The rows hold 13 crystals that contain oxygen. Their minimum direct gaps are calculated values, obtained with PBEsol0 in VASP. All crystal structures had been relaxed with PBE before these calculations. Mean atomic mass comes from the formula alone, not from the calculations.

```
crystal,mean atomic mass (u),minimum direct gap (eV)
Rb4SnO4 (P-1),58.29,4.40
ZrSiO4 (P2),30.55,7.22
ZrTi3O8 (Cmmm),30.23,4.22
TiO2 (Pnma),26.62,5.47
KNbO3 (cubic perovskite),36.00,3.94
SrSnO3 (cubic perovskite),50.87,4.10
Sr2HfSnO6 (I4/m),56.84,6.21
Sr2ZrSnO6 (I4/m),48.12,6.24
Sr2CaHf2O7 (I4mm),57.02,6.11
ZrO2 (fluorite),41.07,6.05
CaSnO3 (cubic perovskite),41.36,4.69
Ti2SnO6 (C222),34.49,5.80
ZrGeO4 (Cmmm),37.98,3.59
```

No clear link between mean atomic mass and minimum direct gap appears here.